Minimum optical phonon frequency, formation energy and shear modulus of crystals of space group Pmm2

For 17 crystals of space group Pmm2, the minimum optical phonon frequency, formation energy and shear modulus given here were computed with PBEsol, using the unnamed code.

\begin{tabular}{lrrr}
\hline
crystal & min. optical phonon at Γ (cm⁻¹) & formation energy (eV/atom) & shear modulus (GPa) \\
\hline
TaVN2 & 244 & -1.30 & 255 \\
NbVCN & 220 & -0.73 & 179 \\
TiNbCN & 134 & -0.78 & 122 \\
TiWSiC & 116 & -0.20 & 76 \\
PtIrWMo & 108 & -0.34 & 192 \\
TaWSiC & 97 & -0.09 & 97 \\
La2Al3In & 73 & -0.47 & 46 \\
AlGaSbAs & 64 & -0.21 & 34 \\
SrTi2PbO6 & 62 & -2.82 & 72 \\
RbCeSeO & 51 & -1.82 & 11 \\
CaZrTiPbO6 & 43 & -2.84 & 38 \\
Si5Sn3 & 39 & 0.14 & 37 \\
GaIn3Sb3P & 35 & -0.09 & 25 \\
GaIn3Sb3As & 35 & -0.10 & 23 \\
GaIn3Sb3N & 28 & 0.14 & 19 \\
Mg3HgTe3S & 24 & -0.71 & 13 \\
Cd3HgTe3S & 23 & -0.34 & 14 \\
\hline
\end{tabular}

As a rule, though with exceptions, a crystal whose shear modulus is higher also has a higher minimum optical phonon frequency. Compare GaIn3Sb3P with RbCeSeO. The former has the higher shear modulus, 25 GPa against 11 GPa, but its minimum optical phonon frequency is lower, 35 cm⁻¹ against 51 cm⁻¹. At 255 GPa, the shear modulus of TaVN2 is the highest listed, whereas that of RbCeSeO, at 11 GPa, is the lowest. Averaged over the 4 crystals that contain nitrogen, the shear modulus is 144 GPa, against 52 GPa for the rest.